## Films that contain gallium and their ionisation energy and band gap

We ran r2SCAN+D3(BJ) calculations in GPAW on 13 films that contain gallium, and what you see in the table are the resulting ionisation energy and band gap. We took the structures as relaxed with PBE and then ran the calculations on them.

```
crystal          crystal structure    film  ionisation energy (eV)  band gap (eV)
GaN(001)                 rock salt   8.5 Å                   4.904           0.59
AlGaTlP3(010)                 Imm2   6.0 Å                   5.369           0.60
GaIn2As3(11-20)               P3m1   6.4 Å                   5.202           0.74
GaSb(110)              zinc blende   8.8 Å                   4.787           0.75
Ga3Sb2P(100)                 I-4m2   4.2 Å                   4.950           0.84
GaCuSe2(110)                 I-42d   6.0 Å                   5.532           0.94
Ga2S3(11-20)                  R-3c   9.3 Å                   6.638           1.02
GaInAs2(11-20)                P3m1   6.3 Å                   5.467           1.12
Ga2Se3(010)                     Cc  12.0 Å                   5.721           1.64
LiGaSe2(11-20)                 R3m   8.1 Å                   6.040           1.71
GaInAsP(11-20)                P3m1   4.1 Å                   5.790           2.16
Ga2O3(100)                    C2/m  12.1 Å                   7.418           2.59
GaAlN2(11-20)                 P3m1   9.5 Å                   6.057           2.72
```

Among these crystals, Ga2O3(100) has the highest ionisation energy, 7.418 eV, while GaSb(110) has the lowest, 4.787 eV. A crystal with a higher ionisation energy here usually also has a larger band gap, though it isn't a strict rule.

Against the trend, Ga2S3(11-20) has a higher ionisation energy than GaInAsP(11-20), 6.638 eV against 5.790 eV, and a band gap that is smaller, 1.02 eV against 2.16 eV. Likewise for AlGaTlP3(010) and GaSb(110): AlGaTlP3(010) comes with the higher ionisation energy (5.369 eV versus 4.787 eV), and still the band gap of AlGaTlP3(010) is smaller than that of GaSb(110), 0.60 eV as opposed to 0.75 eV. Compare LiGaSe2(11-20) and GaAlN2(11-20). Their ionisation energy is nearly the same, 6.040 eV and 6.057 eV, but their band gap differs clearly, 1.71 eV against 2.72 eV.